This table contains the change in volume per atom and distance to the site's neighbours of 12 point defects in crystals that contain silicon. All values were obtained from calculations with SevenNet-l3i5 in SevenNet 0.13.0.

<table>
<tr><th>crystal</th><th>crystal structure</th><th>defect</th><th>change in volume (%)</th><th>mean distance to neighbours (Å)</th></tr>
<tr><td>Si2GeSn</td><td>P3m1</td><td>11.1% Mg</td><td>0.13</td><td>2.614</td></tr>
<tr><td>Si8GeC7</td><td>Pm</td><td>6.25% P</td><td>-0.50</td><td>1.901</td></tr>
<tr><td>PtSi</td><td>Pnma</td><td>25% In</td><td>8.93</td><td>2.843</td></tr>
<tr><td>Ni7Si4</td><td>P-6m2</td><td>Zn-doped, cell of 33 atoms</td><td>0.75</td><td>2.333</td></tr>
<tr><td>Si3Ge3N8</td><td>P-6</td><td>6.25% C</td><td>1.63</td><td>1.804</td></tr>
<tr><td>Si4Ge</td><td>R-3m</td><td>12.5% Mg</td><td>6.89</td><td>2.708</td></tr>
<tr><td>Si7Ge</td><td>R3</td><td>P-doped, −1.5% biaxial strain in the (0001) plane, cell of 32 atoms</td><td>-0.30</td><td>2.359</td></tr>
<tr><td>TiSi2</td><td>Cmcm</td><td>12.5% Ge</td><td>1.89</td><td>2.803</td></tr>
<tr><td>Co3NiSi8</td><td>Pmmm</td><td>Cu-doped, cell of 24 atoms</td><td>1.78</td><td>2.413</td></tr>
<tr><td>SiC</td><td>wurtzite</td><td>N-doped, −0.75% biaxial strain in the (0001) plane, cell of 36 atoms</td><td>-0.03</td><td>1.897</td></tr>
<tr><td>Si9Ge5</td><td>R3m</td><td>3.7% Sb</td><td>1.28</td><td>2.610</td></tr>
<tr><td>LaRu3Si2</td><td>P6/mmm</td><td>16.7% Ga</td><td>1.03</td><td>2.639</td></tr>
</table>

The change in volume per atom ranges from -0.50 % for Si8GeC7 with 6.25% P to 8.93 % for PtSi with 25% In. A tendency can be observed for the change in volume per atom to be larger in crystals whose distance to the site's neighbours is larger, though not without exceptions. Compared with Si3Ge3N8 with 6.25% C, Si2GeSn with 11.1% Mg has the larger distance to the site's neighbours (2.614 Å against 1.804 Å) and nevertheless the smaller change in volume per atom (0.13 % against 1.63 %), contrary to the tendency. In distance to the site's neighbours, PtSi with 25% In and TiSi2 with 12.5% Ge are almost equal, at 2.843 Å and 2.803 Å. In change in volume per atom, by contrast, they differ distinctly, at 8.93 % and 1.89 %.